Computed values of density and electronic permittivity for crystals of space group P-3m1

The 9 crystals of space group P-3m1 in the table below are compared by their density and electronic permittivity, which were computed with VASP at the PBEsol level.

| crystal | density (g/cm³) | electronic relative permittivity |
|---|---|---|
| ScF3 | 3.6 | 2.84 |
| MgBe2N2 | 3.1 | 4.66 |
| ZnCd2F6 | 6.1 | 2.87 |
| Cs2MgCdBr6 | 4.5 | 3.39 |
| MgBe2As2 | 4.1 | 10.82 |
| YBiO3 | 8.1 | 6.12 |
| Ba2SrZrTi2O9 | 5.9 | 5.89 |
| AlGa2InO6 | 5.9 | 4.13 |
| Ba3HfSn2O9 | 7.6 | 4.62 |

Of all the crystals in the table, YBiO3 has the highest density at 8.1 g/cm³, while MgBe2N2 has the lowest density at 3.1 g/cm³. Comparing the electronic permittivity with the density, no clear relation between the two can be seen for these crystals. With an electronic permittivity of 2.84, ScF3 is very close to ZnCd2F6 at 2.87, yet the density of ScF3 is 3.6 g/cm³ compared with 6.1 g/cm³ for ZnCd2F6. Among the 4 crystals that contain oxygen, the density averages 6.9 g/cm³, whereas the other crystals average 4.3 g/cm³.